Here are 8 crystals of two elements, each with its maximum atomic spin moment and Fermi velocity. The numbers come from calculations with PBEsol, run in VASP.

| crystal | structure | max. spin moment of an atom (μB) | mean Fermi velocity (×10⁵ m/s) |
|---|---|---|---|
| MnPd | R-3m | 3.650 | 4.620 |
| Fe3Pb | Fm-3m | 2.602 | 3.281 |
| Co2Pd | I4/mmm | 1.724 | 3.773 |
| TiFe3 | Cu3Au type | 1.370 | 2.415 |
| InCo | R-3m | 0.864 | 3.259 |
| NiPt2 | CdI2 type | 0.812 | 3.376 |
| NiAu | P4/nmm | 0.460 | 2.733 |
| ScNi3 | Cu3Au type | 0.197 | 2.159 |

At the top of the maximum atomic spin moment scale sits MnPd, with 3.650 μB. At the bottom sits ScNi3, with 0.197 μB. Look down the table, and a pattern appears. A higher Fermi velocity generally goes with a larger maximum atomic spin moment. Compare NiPt2 with TiFe3. The Fermi velocity is 3.376 ×10⁵ m/s for NiPt2 and 2.415 ×10⁵ m/s for TiFe3. The maximum atomic spin moment is 0.812 μB for NiPt2 and 1.370 μB for TiFe3. So NiPt2 has the higher Fermi velocity but the smaller maximum atomic spin moment.